## Crystals of space group P4/mmm, calculated Young's modulus, bulk modulus, longitudinal speed of sound and elastic constant C11

Table lists 15 crystals of space group P4/mmm with Young's modulus, bulk modulus, longitudinal speed of sound and elastic constant C11, calculated with PET-OMAD-S in UPET.

| crystal | Young's modulus (GPa) | bulk modulus (GPa) | longitudinal speed of sound (km/s) | C11 (GPa) |
|---|---|---|---|---|
| TaNbN2 | 404.3 | 351.64 | 6.8 | 533 |
| Ti4CN3 | 431.2 | 270.53 | 9.6 | 496 |
| TaCo2Rh | 355.2 | 243.86 | 5.7 | 383 |
| TiNbAl2Ru4 | 285.8 | 214.91 | 6.4 | 362 |
| Co2RuSi3 | 238.0 | 237.47 | 6.9 | 326 |
| BaSrZr2O6 | 224.6 | 154.93 | 6.9 | 314 |
| Nb2SiN | 217.2 | 198.67 | 6.7 | 309 |
| GaPt6Sb | 150.0 | 205.96 | 3.9 | 266 |
| Al2CuRu | 218.2 | 159.49 | 6.3 | 241 |
| ZnPd | 155.7 | 152.95 | 4.7 | 235 |
| Al2NiCu | 129.6 | 136.82 | 5.8 | 159 |
| Al3Ag | 92.5 | 90.19 | 5.3 | 141 |
| MgZnAg6 | 100.6 | 100.28 | 4.0 | 133 |
| NaSc2HgTe4 | 59.4 | 54.94 | 3.6 | 110 |
| NaScPd2 | 56.6 | 48.63 | 3.5 | 68 |

- Of all entries, TaNbN2 has the highest bulk modulus and NaScPd2 the lowest (351.64 GPa and 48.63 GPa).
- In most rows a higher elastic constant C11 goes with a higher bulk modulus.
- BaSrZr2O6 vs GaPt6Sb: the elastic constant C11 of BaSrZr2O6 is higher (314 GPa vs 266 GPa), its bulk modulus lower (154.93 GPa vs 205.96 GPa). Contrary to the trend.
- Crystals that contain nitrogen: 3, mean bulk modulus 273.61 GPa. All others: mean 150.04 GPa.